# Calculated formation energy, elastic constant C44 and volume per atom for a set of crystals that contain nickel

For 9 crystals that contain nickel, formation energy, elastic constant C44 and volume per atom were calculated with SevenNet-0 in SevenNet 0.13.0 and are tabulated below.

| crystal | formation energy (eV/atom) | C44 (GPa) | volume per atom (Å³) |
|---|---|---|---|
| FeCo2Ni (P4mm) | 0.01 | 99 | 10.81 |
| MnFeCo3Ni3 (P-4m2) | 0.02 | 70 | 10.95 |
| Ni2CuSi (Heusler) | -0.35 | 60 | 11.06 |
| Al4Ni2RhRu (R-3m) | -0.81 | 32 | 12.86 |
| Mn2Ni3Pt3 (P4mm) | -0.18 | 65 | 13.13 |
| NiPdGe (P-62m) | -0.35 | 24 | 13.79 |
| FeNiTe2 (P-3m1) | -0.10 | 7 | 18.18 |
| Co2NiSn6 (P-3m1) | -0.12 | 25 | 20.39 |
| MnCd2NiS4 (P3m1) | -0.46 | 9 | 22.14 |

Extremes of elastic constant C44: FeCo2Ni at 99 GPa and FeNiTe2 at 7 GPa. A higher elastic constant C44 tends to go with a smaller volume per atom. Counter to this, the volume per atom of Mn2Ni3Pt3 (13.13 Å³) is larger than that of Ni2CuSi (11.06 Å³), although Mn2Ni3Pt3 has the higher elastic constant C44 (65 GPa against 60 GPa). Crystals that contain cobalt (3 in total) average 65 GPa in elastic constant C44, the others 33 GPa. Calculations of this kind cannot confirm that every crystal here can be made. Some exist only on paper.